## Crystals that contain tin, calculated mean nearest-neighbour distance and density

For 6 crystals that contain tin, the mean nearest-neighbour distance and density were calculated with WC. The calculations were run in GPAW, and the results are collected in the table. Unlike the other columns, the mean atomic mass follows directly from the formula.

| crystal | structure | mean atomic mass (u) | mean nearest-neighbour distance (Å) | density (g/cm³) |
|---|---|---|---|---|
| Au3Sn | Cu3Au type | 177 | 2.985 | 15.667 |
| SnN | rock salt | 66 | 2.416 | 7.809 |
| SnAs | rock salt | 97 | 2.859 | 6.883 |
| GeSnC2 | P-4m2 | 54 | 2.050 | 6.445 |
| CdSnSe2 | P-4m2 | 97 | 2.708 | 4.995 |
| SiSn | P3m1 | 73 | 2.516 | 4.562 |

When the crystals are compared by mean nearest-neighbour distance, those with the larger values are mostly found to have a higher mean atomic mass too. The largest mean nearest-neighbour distance in the table is found for Au3Sn (2.985 Å), the smallest for GeSnC2 (2.050 Å).